Here you will find 13 point defects in crystals that contain molybdenum, each with its change in volume per atom and distance to the site's neighbours as calculated in VASP at the PBE+D3(BJ) level.

| crystal | crystal structure | defect | change in volume (%) | mean distance to neighbours (Å) |
|---|---|---|---|---|
| WMo3Se2S6 | P3m1 | 25% N | -3.0 | 2.05 |
| ZrMoS4 | P-6m2 | Ti-doped, cell of 24 atoms | -2.0 | 2.43 |
| VMo3Te2S6 | P3m1 | P-doped, cell of 36 atoms | -0.4 | 2.43 |
| Mo4Se3S5 | Pm | 10% Cl | -0.2 | 2.50 |
| VMo3S8 | P-6m2 | 12.5% Br | 2.7 | 2.51 |
| W2Mo2TeS7 | P3m1 | Sb-doped, cell of 36 atoms | 2.5 | 2.60 |
| MoSeS | P3m1 | 8.33% Br | 0.1 | 2.63 |
| TaWMo2Se8 | Pmm2 | Sb-doped, cell of 24 atoms | 0.1 | 2.75 |
| ReMoTe2S2 | P3m1 | Sb-doped, cell of 24 atoms | -0.1 | 2.80 |
| WMo3Te8 | Pm | 12.5% Sb | -1.2 | 2.82 |
| NbMoSe4 | P-6m2 | 6.25% Bi | 1.0 | 2.89 |
| VW2MoS8 | P3m1 | 12.5% Sb | 3.2 | 2.90 |
| WMoSe4 | P-3m1 | 12.5% Bi | 3.1 | 2.96 |

In general, where the distance to the site's neighbours is larger, the change in volume per atom is larger too, with some exceptions. WMo3Te8 with 12.5% Sb does not fit this tendency. Its distance to the site's neighbours is larger than that of VMo3S8 with 12.5% Br (2.82 Å against 2.51 Å), yet its change in volume per atom is smaller (-1.2 % against 2.7 %).

Sb-doped ReMoTe2S2 and Sb-doped W2Mo2TeS7 are a further exception. Sb-doped ReMoTe2S2 has the larger distance to the site's neighbours (2.80 Å against 2.60 Å), yet its change in volume per atom is smaller (-0.1 % against 2.5 %). VW2MoS8 with 12.5% Sb has the largest change in volume per atom in the table, at 3.2 %, and WMo3Se2S6 with 25% N the smallest, at -3.0 %. With a distance to the site's neighbours of 2.50 Å, Mo4Se3S5 with 10% Cl is very close to VMo3S8 with 12.5% Br at 2.51 Å. In change in volume per atom, however, the two are well apart, at -0.2 % and 2.7 %.